# Crystals of four elements: calculated band gap and effective electron mass

The band gap and effective electron mass of 16 crystals of four elements were calculated with WC in GPAW 26.7.0, and the results are collected in the following table. We start from structures that had already been relaxed with r2SCAN. Unlike the other columns, the mean atomic mass needs no calculation of this kind, since it follows from the formula.

| crystal | band gap (eV) | electron mass (mₑ) | mean atomic mass (u) |
|---|---|---|---|
| Si3GeN4O2 (P1) | 4.303 | 0.52 | 24.49 |
| SiGeN2O (Cc) | 3.920 | 0.43 | 28.95 |
| Al3AsPN (Imm2) | 0.420 | 0.16 | 33.47 |
| Ba2MgB2O6 (R-3m) | 4.724 | 0.50 | 37.87 |
| HfAl2MoO8 (Cm) | 1.502 | 1.97 | 38.03 |
| SiGeSn2O8 (C2/m) | 1.494 | 0.23 | 38.84 |
| Ba2CaB2O6 (R-3m) | 4.200 | 0.50 | 39.30 |
| SrCaZr2O6 (P4/mmm) | 3.276 | 0.50 | 40.61 |
| NbVAg2O6 (Fm-3m) | 0.346 | 0.27 | 45.56 |
| ScGaAg2S4 (I-42m) | 1.315 | 0.71 | 57.33 |
| Al5GaSb2As4 (Cm) | 0.978 | 0.34 | 62.32 |
| Al3Ga3Sb2As4 (Cm) | 0.581 | 0.06 | 69.44 |
| Ba2HI2F (P-4m2) | 3.494 | 0.50 | 91.41 |
| Bi4Se4ICl3 (Pm) | 1.381 | 0.37 | 115.42 |
| Bi2Se2ICl (Pmn2_1) | 1.391 | 0.45 | 123.04 |
| CdPbTeSe (P3m1) | 0.713 | 0.35 | 131.55 |

There is a general tendency for the band gap to be larger in crystals whose effective electron mass is larger, even if not every pair follows it. A case that runs against it is ScGaAg2S4, whose effective electron mass of 0.71 mₑ exceeds the 0.43 mₑ of SiGeN2O, while its band gap of 1.315 eV is smaller than the value for SiGeN2O, 3.920 eV. The same kind of reversal occurs for HfAl2MoO8 relative to Ba2MgB2O6. Here HfAl2MoO8 is the crystal with the larger effective electron mass, 1.97 mₑ as opposed to 0.50 mₑ, while its band gap turns out to be smaller than that of Ba2MgB2O6 (1.502 eV against 4.724 eV).